Maximum atomic spin moments in a set of crystals that contain tungsten

For this part of the report we calculated the maximum atomic spin moments of 9 crystals that contain tungsten using PBE in CP2K, and the results are collected in the table. The geometries were relaxed first, using PBEsol, and then kept fixed for these calculations. Only the mean atomic mass is not a calculated result here. It follows from the formula alone.

```
crystal   structure  mean atomic mass (u)  max. spin moment of an atom (μB)
CoNi3W8       Pm-3m                   142                              1.10
MnW       CsCl type                   119                              0.88
TaCrWN3         P-6                    76                              2.43
Sr2NiWO6      Fm-3m                    51                              1.73
NiWO4          P2/c                    51                              1.55
MgCuW2O8         P2                    49                              0.77
CrWMo2O8       Cmm2                    46                              0.00
WMoSi2O8       Immm                    39                              0.00
Ti2VWO8          Cm                    38                              1.98
```

The maximum atomic spin moment and the mean atomic mass do not seem to be connected in any clear way here.

One limitation is that calculations like this say nothing about whether each crystal can be made. Some are so far only on paper.